**Point defects in crystals that contain chlorine: defect formation energy and maximum gap near the Fermi level**

Using Quantum ESPRESSO at the PBEsol level, we obtained the defect formation energy and maximum gap near the Fermi level of 13 point defects in crystals that contain chlorine, as listed below.

| crystal | crystal structure | defect | defect formation energy (eV) | max. gap near the Fermi level (eV) |
|---|---|---|---|---|
| Li2AgCl3 | Immm | F interstitial, cell of 31 atoms | -1.279 | 2.9 |
| CsKCl2 | Cmcm | Cl vacancy (7-fold site), cell of 31 atoms | 4.272 | 4.0 |
| Na5BrCl4 | R-3m | Cl vacancy (site 1 of 2), cell of 29 atoms | 4.455 | 2.8 |
| Na6S2ClO8F | Fm-3m | Na interstitial, cell of 37 atoms | 2.507 | 4.5 |
| CrH12IN4Cl2 | C2/m | Cl vacancy, cell of 39 atoms | 2.925 | 0.9 |
| Mg3H2Cl4 | I4/mmm | Mg vacancy (6-fold site), cell of 35 atoms | 5.468 | 1.8 |
| AgCl | rock salt | Cl vacancy, cell of 31 atoms | 0.640 | 1.4 |
| Rb2PtCl6 | Fm-3m | Cl vacancy, cell of 35 atoms | 1.789 | 0.6 |
| Cs2InAgCl6 | Fm-3m | Cl vacancy, cell of 29 atoms | 2.414 | 0.4 |
| CsCl | CsCl type | Cl interstitial, cell of 33 atoms | 1.082 | 3.4 |
| Ba2CuClO2 | R-3m | O interstitial, cell of 25 atoms | -0.801 | 1.7 |
| BaCl2 | Pnma | Ba vacancy, cell of 23 atoms | 0.895 | 2.5 |
| CsAuCl3 | I4/mmm | Cl-on-Au antisite (4-fold site), cell of 30 atoms | 0.936 | 1.4 |

Of all entries, the Na interstitial in Na6S2ClO8F has the largest maximum gap near the Fermi level (4.5 eV) and the Cl vacancy in Cs2InAgCl6 the smallest (0.4 eV). In the present data, defect formation energy and maximum gap near the Fermi level vary largely independently of each other.